**Crystals of space group Pmn2_1 that contain germanium: calculated formation energy, volume per atom and Debye temperature**

The following table summarises formation energy, volume per atom and Debye temperature for 15 crystals of space group Pmn2_1 that contain germanium. The values were computed in UPET at the PET-OMat-S level.

```
crystal	formation energy (eV/atom)	volume per atom (Å³)	elastic Debye temperature (K)
AuRuGe2	-0.06	16.91	275.1
AuPdGe2	-0.19	18.03	195.1
TiNiGePb	-0.21	18.68	230.8
Fe4Co2SiGe	-0.27	11.37	499.3
CoPdGe2	-0.28	14.93	332.2
NiPtGe	-0.30	14.40	197.1
NiIrGe2	-0.32	15.04	324.5
Ni4SiGe3	-0.33	13.27	378.2
Pd2GePb	-0.35	19.30	199.6
NiPdSiGe	-0.38	14.41	350.1
TiIrGe2	-0.42	16.44	268.0
Pd2SiGe	-0.48	15.84	311.2
IrGeP	-0.50	16.25	411.4
Sr2Ca2GeSn	-0.64	33.20	231.9
Ti2CoNiGe2	-0.64	13.93	443.0
```

On the whole, the volume per atom is smaller where the Debye temperature is higher, although the tendency is not strict. An exception is seen for AuRuGe2 and NiPtGe: AuRuGe2 has the higher Debye temperature of the two (275.1 K against 197.1 K), yet its volume per atom is larger (16.91 Å³ against 14.40 Å³). For IrGeP, a higher Debye temperature is obtained than for CoPdGe2 (411.4 K against 332.2 K). Even so, the volume per atom of IrGeP (16.25 Å³) is larger than that of CoPdGe2 (14.93 Å³), so this pair runs counter to the tendency as well. The highest Debye temperature in the table is found for Fe4Co2SiGe (499.3 K), the lowest for AuPdGe2 (195.1 K).